## Table of effective electron mass and band gap for crystals of four elements

We now look at 10 crystals of four elements. Their effective electron mass and band gap, as given below, come from WC calculations carried out in Quantum ESPRESSO. All structures had first been relaxed with PBEsol, and the calculations were then done on those structures.

```
crystal             electron mass (mₑ)  band gap (eV)
RbKTc2O8 (I-4)                   2.517            3.5
ZrHf2TiO8 (I-4)                  2.916            3.4
Ca2HfSnO6 (Amm2)                 0.375            3.2
HfTi2SnO8 (P2)                   1.271            3.1
Sr2ScNbO6 (Pmm2)                 0.955            1.4
Ba2ScNbO6 (Pmm2)                 0.807            1.1
K4HgAsP (R3m)                    0.273            0.9
NaGa2AgSe4 (I-4)                 0.114            0.9
Sr2ZrPbO6 (P4/mmm)               0.227            0.7
Cd5HgSe3S3 (Cm)                  0.048            0.4
```

The largest band gap in the table belongs to RbKTc2O8 (3.5 eV). The smallest band gap belongs to Cd5HgSe3S3 (0.4 eV). There is a general tendency for the effective electron mass to be larger in crystals whose band gap is larger. Not every pair follows this. Although Ca2HfSnO6 has a larger band gap than Sr2ScNbO6 (3.2 eV against 1.4 eV), its effective electron mass is smaller (0.375 mₑ against 0.955 mₑ). If we separate out the 3 crystals that contain hafnium, their band gap averages 3.2 eV. For the rest, the average is 1.3 eV.

With WC, calculated band gaps usually fall short of measured ones.